### Band gap and formation energy for a set of crystals that contain oxygen

All values in the table below are results of calculations with vdW-DF-cx in SIESTA. They give the band gap and formation energy of 9 crystals that contain oxygen.

| crystal | band gap (eV) | formation energy (eV/atom) |
|---|---|---|
| Nb2O5 (I4/mmm) | 0.90 | −2.611 |
| SrSnO3 (P4/mbm) | 1.33 | −2.496 |
| LuYO3 (R32) | 4.24 | −3.772 |
| PtO2 (Pnnm) | 0.63 | −0.756 |
| Ba2TiPbO6 (P4/mmm) | 0.40 | −2.664 |
| Ba2SnO4 (I4/mmm) | 2.35 | −2.602 |
| GeSnO4 (P2_1/c) | 0.49 | −1.691 |
| TiNbO4 (Cmmm) | 0.00 | −3.008 |
| CaTiCl2O2 (Pmm2) | 1.37 | −2.740 |

The highest formation energy in the table belongs to PtO2, with −0.756 eV/atom, and the lowest to LuYO3, with −3.772 eV/atom. Within this table, the band gap and the formation energy show no clear relation.